**Bulk modulus, Poisson's ratio, density and Debye temperature across a set of crystals that contain cobalt**

The table below collects the bulk modulus, Poisson's ratio, density and Debye temperature of 16 crystals that contain cobalt, all of them calculated with EAM in LAMMPS.

| crystal | structure | bulk modulus (GPa) | Poisson's ratio | density (g/cm³) | elastic Debye temperature (K) |
|---|---|---|---|---|---|
| Co5NiPd | Cm | 171.6 | 0.3543 | 9.3 | 359.9 |
| Co2NiPt3 | C2/m | 225.8 | 0.3710 | 16.4 | 282.5 |
| CoNiPt2 | Cm | 222.3 | 0.3802 | 16.5 | 269.1 |
| Fe2CoNi3Pt2 | Pmmm | 188.3 | 0.3686 | 13.1 | 300.9 |
| Fe2Co5Ni3 | P3m1 | 166.6 | 0.3402 | 8.7 | 392.1 |
| CoCuAu2Pd2 | Pm | 170.9 | 0.3824 | 13.9 | 244.2 |
| Co3Ni2Pt3 | Pmm2 | 209.5 | 0.3750 | 14.9 | 285.2 |
| CoNiPt4 | P4/mmm | 244.0 | 0.3719 | 18.4 | 271.7 |
| Co5NiCu2 | P4/mmm | 160.8 | 0.3222 | 8.8 | 402.8 |
| CoAg3 | R-3m | 119.7 | 0.3429 | 10.1 | 272.1 |
| Fe2CoPd | P2/m | 157.3 | 0.3652 | 9.3 | 324.8 |
| FeCo2Ni3 | P4mm | 166.7 | 0.3224 | 8.7 | 414.9 |
| Fe3Co3Ni3PdPt2 | Pm | 173.9 | 0.3704 | 11.9 | 300.2 |
| CoNi2Pd | Cmmm | 161.0 | 0.3357 | 9.7 | 360.3 |
| Co3Ni4Ag | P2/m | 147.3 | 0.3364 | 9.0 | 357.6 |
| Fe4CoPt5 | P4/mmm | 217.3 | 0.3748 | 16.3 | 274.0 |

Grouping the crystals shows a mean density of 15.4 g/cm³ for the 7 that contain platinum, set against 9.7 g/cm³ for all the others. A tendency can be seen between the two properties, in that a higher density usually comes with a lower Debye temperature. Compare Co2NiPt3 and CoCuAu2Pd2. Although the density of Co2NiPt3 is higher (16.4 g/cm³ against 13.9 g/cm³), its Debye temperature (282.5 K) is higher than the 244.2 K of CoCuAu2Pd2.